## Computed densities of states near the Fermi level of crystals that contain silicon

For 11 crystals that contain silicon, the densities of states near the Fermi level were obtained from PBEsol calculations carried out in Quantum ESPRESSO 7.5, and the results are compiled below. The values of the mean atomic mass are derived from the composition alone and are not results of the calculations.

| crystal | DOS within 0.2 eV of the Fermi level (states/eV per atom) | mean atomic mass (u) |
|---|---|---|
| Ti2WSi6 (C222) | 0.274 | 50 |
| TiMoSi2 (P2_1/m) | 0.547 | 50 |
| Ti4Si3Ge (P2/m) | 0.516 | 44 |
| TiVSi2 (Immm) | 0.634 | 39 |
| HgSiBi2 (P3m1) | 0.517 | 162 |
| Be2Si (antifluorite) | 0.140 | 15 |
| CoPd3Si3Ge (Pm) | 0.290 | 67 |
| Si2Ge2C (R3m) | 0.151 | 43 |
| Ta3Si4Ge2 (C222) | 0.369 | 89 |
| VW2Si6 (Immm) | 0.304 | 65 |
| VWMoSi6 (Fmm2) | 0.330 | 55 |

The densities of states near the Fermi level range from 0.140 states/eV per atom for Be2Si to 0.634 states/eV per atom for TiVSi2. Within this table, the density of states near the Fermi level shows no systematic dependence on the mean atomic mass. A mean density of states near the Fermi level of 0.493 states/eV per atom is found for the 4 crystals that contain titanium, and of 0.300 states/eV per atom for the others.